For this comparison I took 8 crystals of the Cu3Au type and calculated their longitudinal speed of sound and elastic constant C11 with PET-OMat-S, using UPET.

| crystal | longitudinal speed of sound (km/s) | C11 (GPa) |
|---|---|---|
| FeNi3 | 5.739 | 237.9 |
| LuAl3 | 5.334 | 162.4 |
| NiCu3 | 5.111 | 196.6 |
| PdIr3 | 4.848 | 410.7 |
| Fe3Ni | 4.680 | 132.1 |
| Zn3Ni | 4.402 | 127.2 |
| CeSn3 | 3.536 | 83.0 |
| La3Sn | 3.204 | 61.5 |

Of all the crystals in the table, PdIr3 has the highest elastic constant C11, 410.7 GPa. The lowest elastic constant C11, 61.5 GPa, belongs to La3Sn. The longitudinal speed of sound and the elastic constant C11 largely move in step: the higher the one, the higher the other, as a rule. The rule does not hold for LuAl3 compared with PdIr3. Its longitudinal speed of sound is higher (5.334 km/s versus 4.848 km/s), but its elastic constant C11 is lower (162.4 GPa versus 410.7 GPa).